We calculated the net spin moment per atom, work function and density of states near the Fermi level of 7 sheets that contain vanadium with LDA, using CP2K, and collect the values below. All crystals entered the calculations in structures previously relaxed with PBE+D3(BJ).

| crystal | form | net moment per atom (μB) | work function (eV) | DOS within 0.2 eV of the Fermi level (states/eV per atom) |
|---|---|---|---|---|
| VSn2S6 | 2 layers | 0.1 | 6.12 | 0.30 |
| VSnSeS3 | single layer | 0.1 | 5.84 | 0.47 |
| VSnSe4 | 2 layers | 0.1 | 5.60 | 0.49 |
| V2CO2 | single layer | 0.1 | 5.82 | 0.79 |
| VS2 | 3 layers | 0.2 | 6.16 | 0.64 |
| VClO | 2 layers | 0.7 | 5.39 | 0.84 |
| VBrO | 2 layers | 0.7 | 5.23 | 0.83 |

The table shows a tendency for the net spin moment per atom to rise along with the density of states near the Fermi level. Compare V2CO2 and VS2: the density of states near the Fermi level is 0.79 states/eV per atom for V2CO2 and 0.64 states/eV per atom for VS2, while the net spin moment per atom is 0.1 μB and 0.2 μB. Against the tendency, the net spin moment per atom of V2CO2 is smaller.

The mean density of states near the Fermi level is 0.42 states/eV per atom for the 3 crystals that contain tin and 0.78 states/eV per atom for the remaining ones. At the top of the density of states near the Fermi level range stands VClO with 0.84 states/eV per atom. At the bottom stands VSn2S6 with 0.30 states/eV per atom.